# Table of crystals of space group Pm that contain ruthenium with lattice parameter c and degree of spin polarisation near the Fermi level

6 crystals of space group Pm that contain ruthenium, each with its lattice parameter c and degree of spin polarisation near the Fermi level. The numbers come from my PBE calculations in VASP 6.6.1.

| crystal | c (Å) | degree of spin polarisation (%) |
|---|---|---|
| Co2PdRuGe4 | 6.3873 | 16 |
| Co2CuRu3 | 6.4235 | 19 |
| CoRuSiGe | 6.2921 | 19 |
| CoPtRu2Si4 | 6.3257 | 21 |
| FeCo2Ni2Ru | 6.2160 | 27 |
| CoNi2RuSi4 | 6.0844 | 30 |

CoNi2RuSi4 has the highest degree of spin polarisation near the Fermi level in the table, 30 %. Co2PdRuGe4 has the lowest, 16 %. The degree of spin polarisation near the Fermi level and the lattice parameter c tend to move in opposite directions here. One exception: Co2CuRu3 has a higher degree of spin polarisation near the Fermi level than Co2PdRuGe4, 19 % against 16 %, but its lattice parameter c is larger, 6.4235 Å against 6.3873 Å.

I cannot tell from these calculations whether every crystal here can be made. Some of them exist only on paper.